We ran PET-OMat-S calculations in UPET for 18 point defects in crystals that contain aluminium. The table shows the resulting change in volume per atom and distance to the site's neighbours.

| crystal | crystal structure | defect | change in volume (%) | mean distance to neighbours (Å) |
|---|---|---|---|---|
| AlNiCuRu | F-43m | Ga-doped, cell of 32 atoms | 0.756 | 2.56 |
| AlPO4 | I-4 | B-doped, cell of 30 atoms | −8.624 | 1.47 |
| NbAl5Ni2 | I4/mmm | Fe-doped, cell of 32 atoms | −0.059 | 2.58 |
| Al2PN | P3m1 | C-doped, cell of 36 atoms | −3.602 | 1.95 |
| GaAlAs2 | I-4m2 | Ge-doped, cell of 32 atoms | 0.251 | 2.44 |
| AlInAs2 | Cm | Mg-doped, cell of 24 atoms | −0.566 | 2.59 |
| FeAl2O4 | spinel | Bi-doped, cell of 28 atoms | 5.092 | 2.20 |
| AlAs | rock salt | 3.7% Zn | −0.016 | 2.70 |
| Nb2AlC | P6_3/mmc | Zn-doped, cell of 32 atoms | 0.015 | 3.01 |
| MgZnAl4S8 | F-43m | Ge-doped, cell of 28 atoms | 1.183 | 2.53 |
| Al3NiCu | P3m1 | Co-doped, cell of 30 atoms | −0.008 | 2.55 |
| Al2AsP | P-4m2 | Ti-doped, cell of 32 atoms | 0.583 | 2.43 |
| Ga3AlAs4 | Cm | 25% Se | 4.753 | 2.60 |
| La2AlGaO6 | I4/m | Zr-doped, cell of 40 atoms | −1.384 | 2.62 |
| TiAl3 | I4/mmm | 25% V | −1.644 | 2.77 |
| ZrAl3 | I4/mmm | 8.33% Zn | −0.322 | 2.93 |
| ScAl7N8 | Cm | 14.3% Hg | 6.760 | 2.25 |
| Ti4AlCN2 | P3m1 | 12.5% Mn | −1.010 | 2.09 |

Sorting by distance to the site's neighbours does not bring any clear order into the change in volume per atom. Among the entries, 3 contain phosphorus. Their distance to the site's neighbours averages 1.95 Å, while the other crystals average 2.56 Å. Zn-doped Nb2AlC has the largest distance to the site's neighbours here (3.01 Å). B-doped AlPO4 has the smallest (1.47 Å).